Computed with EAM (LAMMPS 22 Jul 2025): minimum optical phonon frequency and volume per atom for 10 crystals of space group C2/m.

<table>
<tr><th>crystal</th><th>min. optical phonon at Γ (cm⁻¹)</th><th>volume per atom (Å³)</th></tr>
<tr><td>Al7Co</td><td>-93.24</td><td>15.342</td></tr>
<tr><td>FeCo4</td><td>138.69</td><td>11.206</td></tr>
<tr><td>FeCo3</td><td>119.95</td><td>11.214</td></tr>
<tr><td>CoNi4</td><td>156.65</td><td>10.950</td></tr>
<tr><td>Fe4Ni</td><td>127.54</td><td>11.348</td></tr>
<tr><td>NiPd</td><td>85.77</td><td>13.121</td></tr>
<tr><td>Ti2Mo5</td><td>133.82</td><td>16.079</td></tr>
<tr><td>TaAg5</td><td>28.11</td><td>17.341</td></tr>
<tr><td>Co3Pt2</td><td>100.62</td><td>12.465</td></tr>
<tr><td>Fe2PdPt</td><td>95.02</td><td>12.864</td></tr>
</table>

The highest minimum optical phonon frequency belongs to CoNi4 (156.65 cm⁻¹) and the lowest to Al7Co (-93.24 cm⁻¹). The minimum optical phonon frequency and the volume per atom tend to move in opposite directions: higher minimum optical phonon frequency, smaller volume per atom. Ti2Mo5 breaks the pattern relative to Co3Pt2, with a higher minimum optical phonon frequency (133.82 cm⁻¹ vs 100.62 cm⁻¹) but a larger volume per atom (16.079 Å³ vs 12.465 Å³). The negative values here mark imaginary phonon frequencies, and those mean the structure isn't stable in this form.